The following 9 films with (100) faces were calculated with rev-vdW-DF2, using CP2K. For each crystal the table shows the density of states near the Fermi level and work function. Before these calculations, the structures were relaxed with a different method, PBEsol.

```
crystal        crystal structure                     film  DOS within 0.2 eV of the Fermi level (states/eV per atom)  work function (eV)
Ta7Nb2W5(100)                  –  11 Å, Nb at the surface                                                       1.15               4.050
TiNbSi4(100)                Amm2                    3.5 Å                                                       0.97               4.889
TiGaSb(100)                 Fdd2                    6.6 Å                                                       0.87               4.271
TaNbN2(100)                 Imm2                    4.4 Å                                                       0.82               4.239
Hf2TaSi2(100)                  –  14 Å, Hf at the surface                                                       0.70               4.198
IrSi(100)                   Pnma                   11.1 Å                                                       0.61               5.223
Al3Ni2Pt(100)               Cmmm                    4.1 Å                                                       0.60               5.060
Pt3Si2Ge(100)                  –   8 Å, Ge at the surface                                                       0.44               4.946
PtSi(100)                   Pnma                    8.4 Å                                                       0.32               5.138
```

Of all the crystals listed, IrSi(100) has the largest work function, at 5.223 eV. The smallest value belongs to Ta7Nb2W5(100), at 4.050 eV. The density of states near the Fermi level and the work function tend to move in opposite directions here: a higher density of states near the Fermi level usually comes with a smaller work function. Compare TiNbSi4(100) with Hf2TaSi2(100). Although TiNbSi4(100) has the higher density of states near the Fermi level (0.97 states/eV per atom versus 0.70 states/eV per atom), its work function of 4.889 eV is larger than the 4.198 eV of Hf2TaSi2(100).